Calculated quantities: density of states near the Fermi level and maximum zone-centre phonon frequency without LO shift. Set: 7 crystals of space group I4/mmm that contain lead. Method: PBEsol. Program: VASP 6.6.1.

```
crystal,DOS within 0.2 eV of the Fermi level (states/eV per atom),"max. phonon at Γ, no LO shift (cm⁻¹)"
InPb2,0.534,84.4
ZrPb3,0.617,126.8
Pb4Bi2O,0.244,146.0
ZnPb2TeSe2,0.107,156.0
YbPd2Pb2,0.440,169.6
Re2Pb,0.692,200.7
NbPb2O4,0.375,544.9
```

In this set of crystals, density of states near the Fermi level shows no clear dependence on maximum zone-centre phonon frequency without LO shift. Density of states near the Fermi level ranges from 0.107 states/eV per atom for ZnPb2TeSe2 to 0.692 states/eV per atom for Re2Pb.